## The volume per atom and formation energy of selected crystals that contain titanium, as calculated

For 6 crystals that contain titanium, we report the volume per atom and formation energy as obtained from calculations with rMS-RPBEl, run in VASP 6.6.1. The mean atomic mass is included for reference and comes from the formula, not from the calculations.

| crystal | structure | volume per atom (Å³) | formation energy (eV/atom) | mean atomic mass (u) |
|---|---|---|---|---|
| TiTaIrMo | F-43m | 15.63 | -0.61 | 129.25 |
| TiIrWMo | F-43m | 15.19 | -0.34 | 129.97 |
| TiAlCu2 | P4/mmm | 13.73 | -0.25 | 50.49 |
| Ti2C | Fd-3m | 13.45 | -0.70 | 35.91 |
| Ti2N | P-31m | 12.36 | -1.19 | 36.58 |
| HfTi2C3 | Immm | 11.03 | -0.90 | 51.71 |

Of all entries, TiAlCu2 has the highest formation energy, at -0.25 eV/atom, while Ti2N has the lowest formation energy, at -1.19 eV/atom. Across the table, crystals with a higher formation energy tend to have a larger volume per atom as well, although the trend is not strict. An example that runs the other way is TiAlCu2, whose formation energy of -0.25 eV/atom is higher than the -0.61 eV/atom of TiTaIrMo, while its volume per atom, 13.73 Å³, is smaller than the 15.63 Å³ found for TiTaIrMo.